Crystals of four elements: calculated formation energy and minimum direct gap

For 8 crystals of four elements, we calculated the formation energy and minimum direct gap with PBEsol, using GPAW, and collect the results in the following table. The mean atomic mass is given for reference. It depends only on the formula and was not computed.

```
crystal	structure	formation energy (eV/atom)	mean atomic mass (u)	minimum direct gap (eV)
AlAu2BSe4	I-4	-0.1862	93.45	0.3
ScAl3In2N6	P3m1	-0.8884	36.63	0.8
Ba3ZrTi2O9	P4/mmm	-3.2360	49.53	1.9
SrCaTi2O6	Imm2	-3.2199	31.94	2.3
HfTi2Pb3O9	Cmm2	-2.4268	69.32	2.5
Zr2TiSiO8	I-4	-3.2394	32.20	3.4
Cs2NaGaF6	Fm-3m	-2.8192	47.25	6.1
Cs2NaScF6	Fm-3m	-3.3271	44.78	7.0
```

Looking down the table, one sees that the formation energy mostly runs opposite to the minimum direct gap: crystals with a larger minimum direct gap usually have a lower formation energy. A comparison of HfTi2Pb3O9 with Ba3ZrTi2O9 runs against this tendency: HfTi2Pb3O9 has a larger minimum direct gap (2.5 eV against 1.9 eV), and yet its formation energy, −2.4268 eV/atom, is higher than the −3.2360 eV/atom of Ba3ZrTi2O9. The minimum direct gap ranges from 0.3 eV for AlAu2BSe4 to 7.0 eV for Cs2NaScF6.